The table lists the surface energy and band gap of 18 films that contain indium, calculated with PBEsol in the unnamed code.

```
crystal,crystal structure,film,surface energy (J/m²),band gap (eV)
Sc4InN5(100),C2/m,18.4 Å,3.32,0.00
V2In(100),I4/mmm,4.7 Å,2.10,0.00
InNi3(0001),P6_3/mmc,8.3 Å,1.77,0.00
Y2GaInN4(11-20),R-3m,6.7 Å,1.65,0.62
ScAlIn2N4(010),Cm,6.8 Å,1.54,1.40
In2O3(0001),R-3c,12.1 Å,1.21,1.29
Al3InSb3As(11-20),R3m,17.3 Å,0.88,0.45
In2PN(110),Pmc2_1,10.0 Å,0.69,0.69
AlGa4InAs6(010),Cm,12.2 Å,0.65,0.80
In2AsP(11-20),R3m,6.3 Å,0.64,0.46
AlInAs2(11-20),R3m,8.3 Å,0.62,1.14
GaInAg2Se4(100),I-4,6.0 Å,0.58,0.57
In2S3(11-20),R-3c,9.9 Å,0.55,0.58
La4InTe3(100),I4/mmm,12.8 Å,0.55,0.00
In5Sb2P3(11-20),R3m,6.5 Å,0.53,0.40
In5Sb2AsP2(11-20),R3m,6.5 Å,0.51,0.35
InAu3Sb2(110),I4/mmm,8.4 Å,0.45,0.00
InSb(001),Pa-3,4.0 Å,0.31,1.35
```

The 4 crystals that contain aluminium have a mean band gap of 0.95 eV. For the others, the mean is 0.45 eV. Comparing the band gap with the surface energy, no clear pattern appears in these data.